Calculated band gap, formation energy and maximum zone-centre phonon frequency without LO shift of crystals of four elements

This table collects calculated band gap, formation energy and maximum zone-centre phonon frequency without LO shift for 8 crystals of four elements, obtained with PBE as implemented in GPAW. No calculation is needed for the mean atomic mass, which is determined by the formula.

```json
[
  {"crystal": "CsRbVF6", "structure": "F-43m", "mean atomic mass (u)": 42.59, "band gap (eV)": 0.0, "formation energy (eV/atom)": -2.917, "max. phonon at Γ, no LO shift (cm⁻¹)": 560.1},
  {"crystal": "Cs2RbBiF6", "structure": "Fm-3m", "mean atomic mass (u)": 67.43, "band gap (eV)": 4.7, "formation energy (eV/atom)": -2.638, "max. phonon at Γ, no LO shift (cm⁻¹)": 441.4},
  {"crystal": "MgCd2Se2S", "structure": "P-3m1", "mean atomic mass (u)": 73.19, "band gap (eV)": 0.4, "formation energy (eV/atom)": -0.732, "max. phonon at Γ, no LO shift (cm⁻¹)": 272.8},
  {"crystal": "KCuHgI4", "structure": "P222", "mean atomic mass (u)": 115.83, "band gap (eV)": 1.0, "formation energy (eV/atom)": -0.708, "max. phonon at Γ, no LO shift (cm⁻¹)": 125.4},
  {"crystal": "MgCuSeS", "structure": "P3m1", "mean atomic mass (u)": 49.72, "band gap (eV)": 0.0, "formation energy (eV/atom)": -0.705, "max. phonon at Γ, no LO shift (cm⁻¹)": 358.7},
  {"crystal": "Co3IrSi3Ge", "structure": "R3", "mean atomic mass (u)": 65.74, "band gap (eV)": 0.0, "formation energy (eV/atom)": -0.461, "max. phonon at Γ, no LO shift (cm⁻¹)": 392.4},
  {"crystal": "GaIn3Sb2As2", "structure": "P-4m2", "mean atomic mass (u)": 100.94, "band gap (eV)": 0.0, "formation energy (eV/atom)": -0.187, "max. phonon at Γ, no LO shift (cm⁻¹)": 207.2},
  {"crystal": "GaTlAsP", "structure": "Pmm2", "mean atomic mass (u)": 95.00, "band gap (eV)": 0.0, "formation energy (eV/atom)": -0.087, "max. phonon at Γ, no LO shift (cm⁻¹)": 302.6}
]
```

Crystals with a higher mean atomic mass mostly have a lower maximum zone-centre phonon frequency without LO shift. For Cs2RbBiF6 and MgCuSeS, the tendency is reversed. Although Cs2RbBiF6 has the higher mean atomic mass (67.43 u against 49.72 u), its maximum zone-centre phonon frequency without LO shift of 441.4 cm⁻¹ is higher than that of MgCuSeS, 358.7 cm⁻¹. At 560.1 cm⁻¹, the maximum zone-centre phonon frequency without LO shift of CsRbVF6 is the highest in the table, while KCuHgI4 has the lowest, 125.4 cm⁻¹.